### Calculated volume per atom and density for crystals of space group P6_3/mmc

For 11 crystals of space group P6_3/mmc, volume per atom and density were calculated with PBE using the unnamed plane-wave code and are tabulated below. Mean atomic masses follow from the formulas, not from the calculations.

```
crystal  volume per atom (Å³)  mean atomic mass (u)  density (g/cm³)
HfO3                      9.3                 56.62             10.1
O                        11.1                 16.00              2.4
BeIr3                    13.4                146.42             18.1
NiPt4                    14.9                167.80             18.7
Cl                       23.2                 35.45              2.5
Ca2C                     25.8                 30.72              2.0
Mo2Te                    26.1                106.50              6.8
PdSb3                    26.1                117.93              7.5
GeBi3                    29.1                174.89             10.0
I                        40.1                126.90              5.3
KBr                      46.3                 59.50              2.1
```

NiPt4 has the highest density (18.7 g/cm³), Ca2C the lowest density (2.0 g/cm³). In most cases a crystal with a higher mean atomic mass also has a higher density. Compared with HfO3, I has the higher mean atomic mass (126.90 u against 56.62 u), yet its density of 5.3 g/cm³ is lower than the 10.1 g/cm³ of HfO3. More room per atom makes I less dense than HfO3, although its atoms are heavier. The volumes per atom are 40.1 Å³ and 9.3 Å³.